## Computed densities of states near the Fermi level of crystals of space group R3m

PBE+D3(BJ) calculations with VASP were performed for 9 crystals of space group R3m, and the resulting densities of states near the Fermi level are given in the table. All calculations were carried out on structures previously relaxed with PBE. The values of the mean atomic mass are derived from the composition alone and are not results of the calculations.

| crystal | DOS within 0.2 eV of the Fermi level (states/eV per atom) | mean atomic mass (u) |
|---|---|---|
| AuSbTe2 | 0.6 | 143.5 |
| Sn5Bi3 | 0.5 | 152.6 |
| In5Bi3 | 0.5 | 150.1 |
| AuSnTeSe | 0.4 | 130.6 |
| GaInCuO4 | 0.3 | 44.6 |
| AlGaPN | 0.2 | 35.4 |
| Ge2SnPb | 0.1 | 117.8 |
| Al2Ga2As3N | 0.1 | 54.0 |
| SnGeSiC | 0.0 | 57.9 |

Crystals with a higher mean atomic mass tend to show a higher density of states near the Fermi level as well. One counterexample is found in SnGeSiC, whose mean atomic mass is higher than that of AlGaPN (57.9 u against 35.4 u) while its density of states near the Fermi level is lower (0.0 states/eV per atom against 0.2 states/eV per atom). The densities of states near the Fermi level range from 0.0 states/eV per atom for SnGeSiC to 0.6 states/eV per atom for AuSbTe2.